Table of crystals of space group P-3m1 with Poisson's ratio, elastic constant C11 and transverse speed of sound

Here are 11 crystals of space group P-3m1 with their Poisson's ratio, elastic constant C11 and transverse speed of sound. These values come from LDA calculations run in Quantum ESPRESSO.

```
crystal    Poisson's ratio  C11 (GPa)  transverse speed of sound (km/s)
MgPb2S3              0.288      107.0                               2.3
CdPb2S3              0.328      109.0                               2.0
SrIn2H2              0.210      113.0                               2.3
Cd3Pd2               0.397      160.6                               1.6
MgBe2As2             0.254      182.1                               3.5
Y3C2Br               0.245      202.7                               3.3
MgBe2P2              0.234      211.3                               5.0
ScInCu2O4            0.370      213.2                               2.8
MgBe2N2              0.153      476.3                               7.6
Hf2TiC3              0.209      517.2                               4.2
CrWMo2N4             0.250      682.4                               4.7
```

There is a general tendency for the elastic constant C11 to be higher when the transverse speed of sound is higher, but it is a tendency, not a strict rule. Compare MgPb2S3 with Cd3Pd2. Although MgPb2S3 has the higher transverse speed of sound, 2.3 km/s against 1.6 km/s, its elastic constant C11 of 107.0 GPa is lower than that of Cd3Pd2, 160.6 GPa.